Calculated band gap and formation energy of crystals of space group Amm2 that contain lead

Calculations were carried out with GPAW at the PBEsol level for 13 crystals of space group Amm2 that contain lead. The band gap and formation energy obtained are listed below.

| crystal | band gap (eV) | formation energy (eV/atom) |
|---|---|---|
| Ge3Pb4C | 0.0 | 0.66 |
| Pb7C | 0.0 | 0.56 |
| NiCu2Ag3Pb2 | 0.0 | 0.18 |
| Zn2Pb4TeSe4S | 0.0 | −0.37 |
| GeSnPb2S6 | 1.1 | −0.38 |
| Pb10TeSe5S4 | 0.0 | −0.52 |
| HfSnPb2S6 | 0.0 | −0.65 |
| SrRu2PbO6 | 0.0 | −1.43 |
| BaSrPb2HF7 | 3.1 | −2.72 |
| BaTi2PbO6 | 2.2 | −2.77 |
| CaHf2PbO6 | 3.1 | −2.95 |
| BaZr2PbO6 | 3.4 | −2.96 |
| BaHf2PbO6 | 3.6 | −2.98 |

Of all entries, Ge3Pb4C has the highest formation energy and BaHf2PbO6 the lowest, with 0.66 eV/atom and −2.98 eV/atom respectively. The band gap and the formation energy are found to change in opposite directions in most cases. A departure from this tendency is seen for GeSnPb2S6 and SrRu2PbO6. Although the band gap of GeSnPb2S6 (1.1 eV) is larger than that of SrRu2PbO6 (0.0 eV), its formation energy is higher, at −0.38 eV/atom against −1.43 eV/atom. Averaged over the 4 crystals that contain barium, the formation energy is −2.86 eV/atom. For the remaining crystals, the average is −0.54 eV/atom.